## Crystals that contain nitrogen: densities

The densities given here for 13 crystals that contain nitrogen come from AM05 calculations in VASP 6.6.1. Unlike the other columns, the mean atomic mass comes from the formula alone.

\begin{tabular}{lrrr}
\hline
crystal & structure & mean atomic mass (u) & density (g/cm³) \\
\hline
TaNb2N3 & R32 & 68 & 10.5 \\
ZrTiN2 & P4/mmm & 42 & 6.5 \\
TaCrCN & R3m & 65 & 11.0 \\
Nb4VC2N3 & P-6m2 & 49 & 7.8 \\
Sc3AlN4 & R-3m & 27 & 4.3 \\
LiTaNCl & P-6m2 & 59 & 7.2 \\
TaMo2N3 & P-62m & 69 & 11.4 \\
Ta2NbN3 & R32 & 83 & 12.9 \\
ZrHfN2 & P3m1 & 74 & 10.7 \\
HfWN2 & C2/m & 98 & 15.2 \\
AlWN2 & P3m1 & 60 & 9.0 \\
ScAlN2 & R-3m & 25 & 4.3 \\
Ca6BiSbN2 & Fm-3m & 60 & 4.4 \\
\hline
\end{tabular}

As a rule, the density is higher where the mean atomic mass is higher. Against this, Ca6BiSbN2 has a higher mean atomic mass than Nb4VC2N3 (60 u against 49 u) but a lower density (4.4 g/cm³ against 7.8 g/cm³). Ca6BiSbN2 has heavier atoms than Nb4VC2N3 but is still less dense, since its volume per atom of 22.65 Å³ exceeds the 10.41 Å³ of Nb4VC2N3. The 3 crystals that contain aluminium have a mean density of 5.9 g/cm³, the others one of 9.8 g/cm³.